### Calculated minimum direct gap and volume per atom for crystals that contain nitrogen

This file holds minimum direct gap and volume per atom for 18 crystals that contain nitrogen. The values come from LDA calculations run in SIESTA. The mean atomic mass is given by the formula of each crystal. It is not a result of the calculations.

| crystal | structure | mean atomic mass (u) | minimum direct gap (eV) | volume per atom (Å³) |
|---|---|---|---|---|
| AlIn5N6 | P3m1 | 57.09 | 0.22 | 14.507 |
| GaIn2N3 | P-3m1 | 56.90 | 0.84 | 11.371 |
| Sr2ZnN2 | I4/mmm | 53.73 | 0.72 | 17.921 |
| NbN | I4_1md | 53.46 | 0.61 | 10.539 |
| Zr3N4 | I-43d | 47.10 | 1.52 | 15.244 |
| Sc3InN4 | P4/mmm | 38.21 | 0.15 | 11.310 |
| KTiCuN2 | P-4m2 | 35.70 | 1.37 | 15.104 |
| ScGaN2 | P-4m2 | 35.67 | 2.99 | 12.562 |
| AlGa2N3 | P3m1 | 34.74 | 2.64 | 10.844 |
| Al2GaN3 | I-4m2 | 27.62 | 3.59 | 10.531 |
| ScAlN2 | I4_1/amd | 24.99 | 0.87 | 9.670 |
| TiPN3 | Amm2 | 24.17 | 0.44 | 12.596 |
| GaB3P2N2 | Imm2 | 24.01 | 1.85 | 13.775 |
| ScAl2N3 | Immm | 23.49 | 2.19 | 9.155 |
| AlN | P4_2/mnm | 20.49 | 4.14 | 10.616 |
| Al2B3N5 | C2 | 15.64 | 3.79 | 7.399 |
| LiMgN | half-Heusler | 15.08 | 2.61 | 10.008 |
| BN | zinc blende | 12.41 | 8.86 | 5.809 |

As a rule of thumb, a larger volume per atom comes with a higher mean atomic mass in this table. Some crystals do not follow it. The trend does not hold for GaB3P2N2 and NbN. Volume per atom: 13.775 Å³ for GaB3P2N2, 10.539 Å³ for NbN. Mean atomic mass: 24.01 u for GaB3P2N2, 53.46 u for NbN. So GaB3P2N2 has the larger volume per atom, but its mean atomic mass is lower. A similar volume per atom does not mean a similar mean atomic mass. NbN and AlN have 10.539 Å³ and 10.616 Å³, but 53.46 u and 20.49 u.